I calculated the formation energies of 12 crystals that contain silver with PBE+D3(BJ), using Quantum ESPRESSO, and collected the results in the table below. Unlike the other columns, the mean atomic mass needs no calculation beyond the formula.

\begin{tabular}{lrr}
\hline
crystal & formation energy (eV/atom) & mean atomic mass (u) \\
\hline
In5Ag4Au3 (P3m1) & 0.04 & 133 \\
AgBiSe2 (P3m1) & -0.07 & 119 \\
AgBiO2 (P4mm) & -0.60 & 87 \\
Li2Ag4Se3 (P-3m1) & -0.27 & 76 \\
NaGa2AgBr8 (Amm2) & -1.06 & 76 \\
InAgNCl (R3m) & -0.04 & 68 \\
InAgNF (R3m) & -0.37 & 64 \\
AgAsO2 (P4mm) & -0.39 & 54 \\
AgF2 (Pbca) & -1.09 & 49 \\
CuAgF4 (P2\_1/c) & -1.27 & 41 \\
Cu3AgO8 (Amm2) & 0.09 & 36 \\
AgH2N (P4\_2/ncm) & 0.21 & 31 \\
\hline
\end{tabular}

I could not find a clear link between the formation energy and the mean atomic mass in these data. I find the highest formation energy for AgH2N (0.21 eV/atom) and the lowest formation energy for CuAgF4 (-1.27 eV/atom). The mean formation energy comes to -0.91 eV/atom over the 3 crystals that contain fluorine, and to -0.23 eV/atom over all others.